## Volume per atom, maximum zone-centre phonon frequency without LO shift and minimum optical phonon frequency in crystals of space group P4/mmm, calculated values

This entry gives volume per atom, maximum zone-centre phonon frequency without LO shift and minimum optical phonon frequency for 18 crystals of space group P4/mmm. The values come from PBE calculations in the unnamed plane-wave code.

```
crystal      volume per atom (Å³)  max. phonon at Γ, no LO shift (cm⁻¹)  min. optical phonon at Γ (cm⁻¹)
NaLaZr2O6                   14.14                                   742                            -94.0
ZrNbN2                      11.45                                   506                            151.4
ZrHfPb2O6                   14.57                                   726                           -117.8
CsCa2Nb3O10                 15.02                                   904                           -132.6
Y2CoSn8                     24.66                                   157                             33.9
Ca2TiPbO6                   13.52                                   777                           -222.9
Li2TiMoO6                   11.48                                   823                           -317.3
RbKCl2                      35.21                                   134                             50.0
TaInPb2O6                   14.23                                   733                           -178.9
Sc2TiAlO6                   10.59                                   788                           -200.8
Ca2ZrHfO6                   14.04                                   800                           -165.2
Ba2ZrSnO6                   14.83                                   678                             79.6
HfTi3                       18.69                                   217                             97.2
BaSrPb2O6                   16.09                                   600                           -102.1
TiAg2MoO6                   11.98                                   728                           -229.3
SrCaGe2O6                   11.13                                   731                             87.0
Li2MgBi                     21.28                                   302                            116.0
CaMgV2P4                    17.28                                   470                           -150.8
```

The largest volume per atom is that of RbKCl2, at 35.21 Å³. The smallest volume per atom is that of Sc2TiAlO6, at 10.59 Å³. A higher maximum zone-centre phonon frequency without LO shift mostly goes with a smaller volume per atom in this table. An example that breaks the trend is CsCa2Nb3O10, whose maximum zone-centre phonon frequency without LO shift of 904 cm⁻¹ is higher than the 506 cm⁻¹ of ZrNbN2, but whose volume per atom of 15.02 Å³ is larger than the 11.45 Å³ of ZrNbN2. A further case runs against the trend. Ca2ZrHfO6 has a higher maximum zone-centre phonon frequency without LO shift than SrCaGe2O6 (800 cm⁻¹ and 731 cm⁻¹). Even so, the volume per atom of Ca2ZrHfO6 is larger than that of SrCaGe2O6 (14.04 Å³ and 11.13 Å³). Mean volume per atom: 13.47 Å³ for the 12 crystals that contain oxygen, 21.43 Å³ for the rest. Densities from PBE are usually slightly low, because its volumes are slightly large. Imaginary phonon frequencies are listed here as negative numbers. Any such entry shows that the structure is unstable in this form.